## Crystals of space group P3m1: minimum direct gap, effective hole mass and volume per atom

The table lists minimum direct gap, effective hole mass and volume per atom for 11 crystals of space group P3m1. All values were calculated with PBEsol in GPAW.

| crystal | minimum direct gap (eV) | hole mass (mₑ) | volume per atom (Å³) |
|---|---|---|---|
| HgPbSe2 | 0.6 | 0.5 | 33.3 |
| Zn2HgTe3 | 0.3 | 0.1 | 29.9 |
| MgZn3Te2Se2 | 0.7 | 0.3 | 26.1 |
| ZnSnSeS | 0.6 | 0.3 | 24.9 |
| Mg6TeSeS4 | 1.1 | 0.4 | 24.7 |
| Al2InAs3 | 0.8 | 0.2 | 24.6 |
| Mg3Cd5SeS7 | 1.1 | 0.4 | 24.2 |
| CuAsS2 | 0.8 | 0.3 | 17.8 |
| Zn2BeS3 | 2.7 | 0.4 | 17.6 |
| HfSi4C5 | 1.3 | 0.7 | 11.4 |
| Zn4SiGeO8 | 1.9 | 1.3 | 10.9 |

The volume per atom ranges from 10.9 Å³ for Zn4SiGeO8 to 33.3 Å³ for HgPbSe2. As a rule, a larger minimum direct gap comes with a smaller volume per atom. The rule is not strict. Compare Mg6TeSeS4 with CuAsS2. Mg6TeSeS4 has the larger minimum direct gap: 1.1 eV against 0.8 eV. Its volume per atom is larger, though: 24.7 Å³ against 17.8 Å³.